### Results for crystals that contain sodium: volume per atom and effective hole mass

This table collects volume per atom and effective hole mass for 16 crystals that contain sodium, all obtained from PBEsol calculations in GPAW 26.7.0.

| crystal | volume per atom (Å³) | hole mass (mₑ) |
|---|---|---|
| NaBiPI (R3m) | 28.69 | 0.4 |
| NaLaMg4As4 (P2/m) | 23.66 | 0.3 |
| CsNaPb2Br6 (P4/mmm) | 40.18 | 0.1 |
| Na6AsPSe4S4 (P1) | 22.59 | 0.8 |
| NaCaLaCl6 (P312) | 28.00 | 1.5 |
| K3Na2Cl5 (Immm) | 26.81 | 1.8 |
| Na2LiSb (P6_3mc) | 25.76 | 0.3 |
| Cs4NaTa2AgS8 (F222) | 32.76 | 1.7 |
| NaLiGa2Te4 (P-42c) | 31.34 | 0.4 |
| NaYSe2 (R-3m) | 24.88 | 0.4 |
| NaLiSe2 (P6_3/mmc) | 21.56 | 0.6 |
| KNa4LiSb2 (R-3m) | 29.49 | 0.4 |
| KNaLi2Te2 (Pccm) | 26.84 | 0.5 |
| Na2ZnPbO4 (C222_1) | 15.60 | 1.0 |
| KNa2Cl3 (Immm) | 24.69 | 1.4 |
| NaLiAs2Se4 (Cm) | 22.35 | 0.4 |

In this table, the effective hole mass and the volume per atom show no clear relation.

The calculations do not address whether these crystals can all be made. Some have not been made.